Films with (100) faces, with computed minimum direct gap, ionisation energy and electron affinity

The following values of minimum direct gap, ionisation energy and electron affinity were computed for 9 films with (100) faces. All calculations were performed with revTPSS in VASP 6.6.1. Prior to these calculations, each crystal structure was relaxed with r2SCAN.

<table>
<tr><th>crystal</th><th>crystal structure</th><th>film</th><th>minimum direct gap (eV)</th><th>ionisation energy (eV)</th><th>electron affinity (eV)</th></tr>
<tr><td>CsCSN(100)</td><td>Pnma</td><td>4.0 Å</td><td>4.56</td><td>5.88</td><td>1.3</td></tr>
<tr><td>ZrO2(100)</td><td>P4_2/nmc</td><td>7.2 Å</td><td>3.65</td><td>5.84</td><td>2.2</td></tr>
<tr><td>SiO2(100)</td><td>rutile</td><td>10.5 Å</td><td>4.99</td><td>8.59</td><td>3.6</td></tr>
<tr><td>Pb5SeS4(100)</td><td>C2/m</td><td>12.3 Å</td><td>1.10</td><td>4.83</td><td>3.7</td></tr>
<tr><td>AlGa4Sb5(100)</td><td>Imm2</td><td>8.7 Å</td><td>0.67</td><td>4.62</td><td>4.0</td></tr>
<tr><td>HfSiO4(100)</td><td>P-42_1m</td><td>6.7 Å</td><td>3.73</td><td>7.79</td><td>4.1</td></tr>
<tr><td>Al4GaSb5(100)</td><td>Imm2</td><td>8.7 Å</td><td>0.79</td><td>4.86</td><td>4.1</td></tr>
<tr><td>GeSnO4(100)</td><td>P-42_1m</td><td>9.2 Å</td><td>1.88</td><td>7.95</td><td>6.1</td></tr>
<tr><td>SnO2(100)</td><td>rutile</td><td>12.1 Å</td><td>1.69</td><td>8.03</td><td>6.3</td></tr>
</table>

Of the crystals listed, SiO2(100) has the largest minimum direct gap (4.99 eV), while AlGa4Sb5(100) has the smallest minimum direct gap (0.67 eV). On the whole, a higher ionisation energy is accompanied by a larger minimum direct gap, though some exceptions occur. An exception to this is found in SnO2(100) and CsCSN(100). The ionisation energy of SnO2(100) is higher (8.03 eV against 5.88 eV), yet its minimum direct gap is smaller, at 1.69 eV compared with 4.56 eV.